### Table of ionisation energy, electron affinity and minimum direct gap for films that contain nitrogen

For 9 films that contain nitrogen, we report the ionisation energy, electron affinity and minimum direct gap as obtained from calculations with LAK, run in VASP. Structural relaxation was done in a separate, earlier step with PBEsol, and the values here were computed on the resulting structures.

```
crystal        crystal structure                     film  ionisation energy (eV)  electron affinity (eV)  minimum direct gap (eV)
YSc4N5(110)                 I4/m                    5.1 Å                    4.18                   2.466                      1.8
Si3N4(0001)               P6_3/m                    7.3 Å                    6.02                   3.519                      2.5
ScInN2(110)               P4/mmm                   11.4 Å                    3.89                   3.202                      1.3
GaIn2N3(110)                   –  11 Å, Ga at the surface                    5.78                   5.093                      0.7
BN(110)              zinc blende                    5.1 Å                    6.77                   3.352                      4.2
Ca2HN(11-20)               P-3m1                   10.4 Å                    2.74                   1.891                      1.0
AlB2N3(100)                I-4m2                    8.1 Å                    5.61                   3.800                      1.8
InAlN2(11-20)                R3m                    5.0 Å                    5.12                   4.240                      1.0
Ba3GaN3(0001)             P6_3/m                   11.4 Å                    2.94                   2.102                      0.9
```

In general, the electron affinity follows the ionisation energy: where the ionisation energy is higher, the electron affinity is usually larger too. Set against InAlN2(11-20), BN(110) breaks the pattern: with 6.77 eV its ionisation energy is higher than the 5.12 eV of InAlN2(11-20), but with 3.352 eV its electron affinity is smaller than the 4.240 eV of InAlN2(11-20).